Calculated longitudinal speed of sound, shear modulus and effective electron mass of crystals that contain indium

We ran PBEsol calculations in Quantum ESPRESSO for 18 crystals that contain indium. The table shows the resulting longitudinal speed of sound, shear modulus and effective electron mass.

| crystal | structure | longitudinal speed of sound (km/s) | shear modulus (GPa) | electron mass (mₑ) |
|---|---|---|---|---|
| Sc2AlInN4 | Pmmm | 8.556 | 145.27 | 0.271 |
| ScInN2 | P4/nmm | 7.373 | 122.49 | 0.293 |
| GaIn2N3 | Immm | 6.407 | 109.71 | 0.087 |
| AlGa3In2N6 | P31m | 6.816 | 85.45 | 0.139 |
| Ga2InN3 | I-4m2 | 6.530 | 81.62 | 0.087 |
| Ga2InN3 | P3m1 | 6.468 | 79.11 | 0.073 |
| ScInO3 | R3c | 6.886 | 70.78 | 0.393 |
| In2O3 | R-3c | 5.879 | 63.36 | 0.157 |
| Sc2AlInN4 | P3m1 | 6.951 | 49.87 | 0.254 |
| GaInCu2O4 | R-3m | 5.711 | 44.46 | 0.480 |
| ScInN2 | I-42d | 6.158 | 44.07 | 0.448 |
| AlInP2 | R3m | 5.837 | 38.03 | 0.320 |
| AlInAs2 | Pmn2_1 | 4.739 | 32.69 | 0.054 |
| Al3InSb2As2 | Pmm2 | 4.684 | 30.36 | 0.074 |
| GaInF6 | R-3 | 3.748 | 30.16 | 0.498 |
| GaInS2 | Pmn2_1 | 3.785 | 25.41 | 0.268 |
| ZnAlInSe4 | I-4 | 3.694 | 21.67 | 0.137 |
| In2IBr | C2/m | 2.506 | 10.19 | 0.194 |

- Across the table, the effective electron mass ranges from 0.054 mₑ for AlInAs2 to 0.498 mₑ for GaInF6.
- In this set, the longitudinal speed of sound does not follow the effective electron mass in any clear way.
- The mean effective electron mass is 0.332 mₑ for the 5 crystals that contain scandium and 0.198 mₑ for the rest.